We calculate the work function and density of states near the Fermi level of 7 films that contain indium with RPBE, using SIESTA, and collect the results in the table below. Before these calculations, we relax the crystal structures with PBEsol.

| crystal | crystal structure | film | work function (eV) | DOS within 0.2 eV of the Fermi level (states/eV per atom) |
|---|---|---|---|---|
| In2SbN(100) | – | 12 Å, N at the surface | 4.55 | 0.4 |
| InCu3O2(0001) | R-3m | 9.7 Å | 4.37 | 0.1 |
| In2SbP(100) | – | 12 Å, P at the surface | 4.17 | 0.5 |
| MnInNi2(110) | Heusler | 8.4 Å | 4.13 | 0.7 |
| In2SbAs(100) | – | 12 Å, As at the surface | 4.07 | 0.4 |
| InSb(100) | – | 12 Å, Sb at the surface | 4.02 | 0.4 |
| Li4InAg2Bi(11-20) | R3m | 9.3 Å | 3.48 | 0.3 |

In this table the work function and the density of states near the Fermi level show no clear relation. Among the crystals, MnInNi2(110) reaches the highest density of states near the Fermi level with 0.7 states/eV per atom, while InCu3O2(0001) shows the lowest density of states near the Fermi level with 0.1 states/eV per atom.